### Table of point defects in crystals that contain nitrogen with gap between filled and empty levels, maximum atomic spin moment and maximum shift of a host atom

The table lists gap between filled and empty levels, maximum atomic spin moment and maximum shift of a host atom for 10 point defects in crystals that contain nitrogen. We compute all values with PBE in the unnamed code.

| crystal | crystal structure | defect | gap between filled and empty levels (eV) | max. spin moment of an atom (μB) | max. shift of a host atom (Å) |
|---|---|---|---|---|---|
| YGa9In2N12 | P1 | Ga vacancy (site 4 of 9), cell of 23 atoms | 0.330 | 0.5 | 0.276 |
| ScGaN2 | P-4m2 | Ga vacancy, cell of 31 atoms | 0.291 | 0.4 | 0.395 |
| GaIn3N4 | P-43m | Ga vacancy, cell of 31 atoms | 0.110 | 0.5 | 0.425 |
| AlGaInN3 | Cm | In vacancy (site 1 of 2), cell of 23 atoms | 0.096 | 0.6 | 0.159 |
| Ga4P3N | P-4m2 | P interstitial, cell of 33 atoms | 0.054 | 0.1 | 0.925 |
| YSc4N5 | C2/m | Sc vacancy (site 2 of 2), cell of 49 atoms | 0.000 | 0.2 | 0.221 |
| Si3N4 | P6_3/m | N vacancy (site 2 of 2), cell of 41 atoms | 0.000 | 0.0 | 0.081 |
| YGa2N3 | P3m1 | N interstitial, cell of 25 atoms | 0.000 | 0.2 | 0.422 |
| BN | zinc blende | N interstitial, cell of 33 atoms | 0.000 | 0.2 | 0.620 |
| Zr3N4 | Fd-3m | Zr vacancy (6-fold site), cell of 27 atoms | 0.000 | 0.3 | 0.239 |

For the 6 entries that contain gallium, the mean gap between filled and empty levels comes to 0.147 eV. The other entries give 0.000 eV. The table shows the gap between filled and empty levels mostly following the maximum atomic spin moment: larger maximum atomic spin moment, larger gap between filled and empty levels. Not every pair follows the pattern. For the Zr vacancy in Zr3N4 and the P interstitial in Ga4P3N, the maximum atomic spin moments are 0.3 μB and 0.1 μB, so the Zr vacancy in Zr3N4 has the larger maximum atomic spin moment, yet the gaps between filled and empty levels are 0.000 eV and 0.054 eV, and the gap between filled and empty levels of the Zr vacancy in Zr3N4 is the smaller one.